In this exercise we examine 9 films that contain tungsten. The table reports their surface energy, density of states near the Fermi level and work function, each calculated with PBE as implemented in SIESTA 5.4.2.

| crystal | crystal structure | film | surface energy (J/m²) | DOS within 0.2 eV of the Fermi level (states/eV per atom) | work function (eV) |
|---|---|---|---|---|---|
| Ni4W(001) | I4/m | 5.3 Å | 3.119 | 1.107 | 4.27 |
| W3Mo(010) | Immm | 4.5 Å | 3.182 | 0.958 | 4.31 |
| TaWO4(100) | P-42_1m | 7.5 Å | 1.285 | 0.164 | 4.55 |
| TiW2(110) | C2/m | 7.8 Å | 3.143 | 1.087 | 3.41 |
| CoWP(010) | Pnma | 7.5 Å | 2.634 | 0.981 | 4.61 |
| TaWCO(11-20) | P3m1 | 4.5 Å | 0.834 | 0.418 | 4.26 |
| HfWN2(11-20) | P-6m2 | 8.8 Å | 2.471 | 0.470 | 3.81 |
| W3Mo2(100) | C2/m | 6.5 Å | 3.685 | 1.017 | 3.96 |
| WMoSi4(010) | Pmmn | 7.9 Å | 2.460 | 0.521 | 4.40 |

On the whole, crystals with a higher density of states near the Fermi level also have a higher surface energy. Consider, as a counterexample, Ni4W(001) and W3Mo(010). The density of states near the Fermi level is 1.107 states/eV per atom for Ni4W(001) and 0.958 states/eV per atom for W3Mo(010), whereas the surface energy is 3.119 J/m² and 3.182 J/m², so the surface energy of Ni4W(001) is lower despite its higher density of states near the Fermi level. The surface energy is highest for W3Mo2(100), which reaches 3.685 J/m², and lowest for TaWCO(11-20), which has 0.834 J/m². The mean surface energy is 3.109 J/m² among the 3 crystals that contain molybdenum and 2.248 J/m² among the rest.